Results for crystals that contain antimony: maximum zone-centre phonon frequency without LO shift and volume per atom

The maximum zone-centre phonon frequency without LO shift and volume per atom of 8 crystals that contain antimony were computed at the PBEsol level with VASP. The table below gives the results.

| crystal | structure | max. phonon at Γ, no LO shift (cm⁻¹) | volume per atom (Å³) |
|---|---|---|---|
| Ba2YSbO6 | Fm-3m | 758.1 | 14.8 |
| Ga3InSb4 | P-4m2 | 215.0 | 30.1 |
| B5SbAs2P2 | Imm2 | 745.4 | 13.6 |
| Mg2SbCl | P3m1 | 318.5 | 26.9 |
| YGaSbP | Pmm2 | 299.5 | 28.8 |
| Zr2GaSb3 | P-4m2 | 205.7 | 21.9 |
| Zn3SbN | Pm-3m | 337.3 | 15.2 |
| GaIn2Sb2P | Imm2 | 286.8 | 29.3 |

In general, the volume per atom was smaller where the maximum zone-centre phonon frequency without LO shift was higher. An exception appeared between YGaSbP and Zr2GaSb3. The maximum zone-centre phonon frequency without LO shift was 299.5 cm⁻¹ for YGaSbP and 205.7 cm⁻¹ for Zr2GaSb3, but the volume per atom was 28.8 Å³ and 21.9 Å³, so the volume per atom of YGaSbP was larger. Of all entries, Ga3InSb4 gave the largest volume per atom (30.1 Å³) and B5SbAs2P2 the smallest (13.6 Å³).